## Computed band gaps for crystals of space group Pm

Calculated values, r2SCAN+rVV10 in VASP: band gaps for 8 crystals of space group Pm, one row per crystal. The crystal structures had been relaxed with PBE before these calculations. The mean atomic mass is not a result of the calculations. It follows from the formula.

| crystal | mean atomic mass (u) | band gap (eV) |
|---|---|---|
| Si3GeC2 | 30.2 | 0.00 |
| TaNb3O10 | 44.3 | 2.94 |
| GeSn2N4 | 52.3 | 0.67 |
| AlGaIn4P6 | 61.8 | 1.21 |
| Zn2Pb2Se3S | 101.8 | 0.67 |
| In8Sb3As5 | 103.7 | 0.00 |
| Cd2Pb2Se3S | 113.5 | 0.81 |
| Hg2Pb2Se3S | 135.6 | 0.65 |

The mean atomic mass does not follow the band gap in any obvious way here. The series Zn2Pb2Se3S 0.67 eV, Cd2Pb2Se3S 0.81 eV, Hg2Pb2Se3S 0.65 eV gives no steady trend in the band gap down the group.